### Elastic constant C12, longitudinal speed of sound and Debye temperature of crystals of space group F-43m

The following table contains calculated values of elastic constant C12, longitudinal speed of sound and Debye temperature for 13 crystals of space group F-43m. The calculations were carried out in VASP with PBEsol.

| crystal | C12 (GPa) | longitudinal speed of sound (km/s) | elastic Debye temperature (K) |
|---|---|---|---|
| CsRbSnBr6 | 9.0 | 2.2 | 124 |
| SiPb6O8 | 26.3 | 2.9 | 203 |
| CaHfZnIr | 96.7 | 3.9 | 229 |
| InCu4Au | 118.5 | 4.2 | 270 |
| TiCu4Ag | 116.0 | 5.3 | 401 |
| MnFePdSi | 184.4 | 6.1 | 426 |
| ZrNi4Cu | 145.8 | 6.0 | 468 |
| LiTiAlPd | 96.7 | 6.4 | 510 |
| HfSi4GeN8 | 203.7 | 8.7 | 766 |
| MgZnAl4O8 | 155.7 | 9.0 | 783 |
| Si7PbC8 | 128.9 | 9.3 | 845 |
| Si7SnC8 | 132.2 | 10.4 | 957 |
| Si7GeC8 | 134.7 | 11.3 | 1062 |

When the crystals are compared in pairs, the one with the higher Debye temperature usually also has the higher longitudinal speed of sound. An exception to this tendency is formed by ZrNi4Cu and MnFePdSi. The Debye temperature of ZrNi4Cu is higher (468 K against 426 K), yet its longitudinal speed of sound (6.0 km/s) is lower than that of MnFePdSi (6.1 km/s). The series Si7GeC8 11.3 km/s, Si7SnC8 10.4 km/s, Si7PbC8 9.3 km/s shows what happens when one element is moved down its group of the periodic table: the longitudinal speed of sound decreases at every step. The lowest longitudinal speed of sound in this set, 2.2 km/s, belongs to CsRbSnBr6, and the highest longitudinal speed of sound, 11.3 km/s, belongs to Si7GeC8.